## Results for sheets that contain selenium: band gap, mean nearest-neighbour distance and effective electron mass

The table lists band gap, mean nearest-neighbour distance and effective electron mass for 7 sheets that contain selenium, calculated with LDA in CP2K 2026.2.

\begin{tabular}{lrrrr}
\hline
crystal & form & band gap (eV) & mean nearest-neighbour distance (Å) & electron mass (mₑ) \\
\hline
AlSe & 2 layers & 1.4 & 2.44 & 0.379 \\
Al2SeS & 3 layers & 1.4 & 2.36 & 0.475 \\
Mo4Te4Se3S & single layer & 1.3 & 2.54 & 1.221 \\
Mo4Te4SeS3 & single layer & 1.1 & 2.51 & 0.926 \\
BiPTe2Se & single layer & 0.6 & 2.83 & 0.089 \\
SnSe2 & 3 layers & 0.5 & 2.70 & 0.308 \\
InSbSe3 & 2 layers & 0.4 & 2.74 & 0.162 \\
\hline
\end{tabular}

The mean nearest-neighbour distance and the band gap tend to move in opposite directions: a larger mean nearest-neighbour distance usually comes with a smaller band gap. Mo4Te4Se3S and Mo4Te4SeS3 go against this. The mean nearest-neighbour distance is 2.54 Å for Mo4Te4Se3S and 2.51 Å for Mo4Te4SeS3, while the band gap is 1.3 eV for Mo4Te4Se3S and 1.1 eV for Mo4Te4SeS3, so Mo4Te4Se3S has the larger band gap despite its larger mean nearest-neighbour distance. The mean nearest-neighbour distance ranges from 2.36 Å for Al2SeS up to 2.83 Å for BiPTe2Se.